The table below lists the outward shift of the neighbours and defect formation energy of 13 point defects in crystals that contain silicon. All values were calculated with PET-MAD-S 1.6 in UPET.

| crystal | crystal structure | defect | mean outward shift of neighbours (Å) | defect formation energy (eV) |
|---|---|---|---|---|
| HfTa2Si6 | C222 | Hf vacancy, cell of 35 atoms | −0.10 | 3.97 |
| TaSiC2 | P6_3mc | Si-on-C antisite (next to 1 Si and 3 Ta), cell of 32 atoms | 0.32 | 3.87 |
| Si7Ge3 | R3m | Si vacancy (site 4 of 7), cell of 39 atoms | −0.52 | 3.85 |
| SiGeO4 | C222_1 | Ge-on-Si antisite, cell of 24 atoms | 0.12 | 3.76 |
| SiGe | I-4m2 | Ge vacancy (next to 2 Ge and 2 Si), cell of 29 atoms | −0.35 | 3.32 |
| Si7C | P-4m2 | Si vacancy (site 2 of 4), cell of 31 atoms | −0.30 | 3.16 |
| SiGeSnN4 | Pm | Ge-on-Si antisite (site 1 of 2), cell of 28 atoms | 0.08 | 2.45 |
| Ru4Si3Ge | R3 | Ru vacancy (next to 1 Ge, 6 Ru and 6 Si), cell of 31 atoms | −0.05 | 1.68 |
| TiSiGe | Fdd2 | Ge vacancy, cell of 35 atoms | −0.04 | 1.60 |
| Si5GeSnC5 | Cm | Si vacancy (site 4 of 5), cell of 35 atoms | 0.02 | 0.60 |
| Si3C | P3m1 | Si vacancy (site 1 of 9), cell of 35 atoms | −0.43 | −0.04 |
| Ba2SiGe | Amm2 | Ge-on-Si antisite, cell of 28 atoms | 0.05 | −0.41 |
| Si2GeC | R3m | Si vacancy (4-fold site), cell of 27 atoms | 0.19 | −0.81 |

The Si-on-C antisite in TaSiC2 came out with the largest outward shift of the neighbours, 0.32 Å, and the Si vacancy in Si7Ge3 with the smallest outward shift of the neighbours, −0.52 Å. Within this set of crystals, defect formation energy and outward shift of the neighbours showed no clear connection.

The defects were neutral, and their energies were taken for atoms exchanged with the pure elements.